**Table of volume per atom and density of states near the Fermi level for crystals with the Heusler structure**

We look at 6 crystals with the Heusler structure in this table. The volume per atom and density of states near the Fermi level were calculated with PBE+rVV10L, using VASP. Unlike the other columns, the mean atomic mass depends only on the formula.

```
crystal	volume per atom (Å³)	mean atomic mass (u)	DOS within 0.2 eV of the Fermi level (states/eV per atom)
LiPd2Ge	13.85	73.10	0.456
LiPd2As	14.31	73.68	0.523
NaSrHg2	28.72	127.95	0.871
SrCaHg2	29.18	132.22	0.617
SrCdHg2	26.44	150.30	0.507
SrTlHg2	28.07	173.30	0.545
```

Crystals with a larger volume per atom tend to have a higher density of states near the Fermi level as well. The tendency does not always hold. For SrCaHg2 the volume per atom is 29.18 Å³, for NaSrHg2 it is 28.72 Å³. The density of states near the Fermi level of SrCaHg2 is 0.617 states/eV per atom, which is lower than the 0.871 states/eV per atom of NaSrHg2.